# Volume per atom and minimum direct gap of crystals that contain selenium

We calculate the volume per atom and minimum direct gap of 7 crystals that contain selenium with r2SCAN+D3(BJ), using VASP 6.6.1, and collect the results below.

```
crystal             volume per atom (Å³)  minimum direct gap (eV)
ZrHf4Se8S2 (P3m1)                 24.561                     1.34
HfTeSe (P6_3mc)                   28.012                     0.90
SiSe2 (CdI2 type)                 21.475                     1.48
SiSn3Se4S4 (P-3m1)                23.306                     1.04
Zr2Sn3Se10 (C2/m)                 26.227                     0.83
BeSe (zinc blende)                16.955                     5.15
H4SeCN2 (P2_12_12)                11.454                     3.41
```

At 5.15 eV, the minimum direct gap of BeSe is the largest in the set. Zr2Sn3Se10 has the smallest, 0.83 eV. In general, where the volume per atom is larger, the minimum direct gap is smaller. The trend fails for ZrHf4Se8S2 against SiSn3Se4S4: ZrHf4Se8S2 leads in volume per atom (24.561 Å³ against 23.306 Å³), but its minimum direct gap is larger (1.34 eV against 1.04 eV).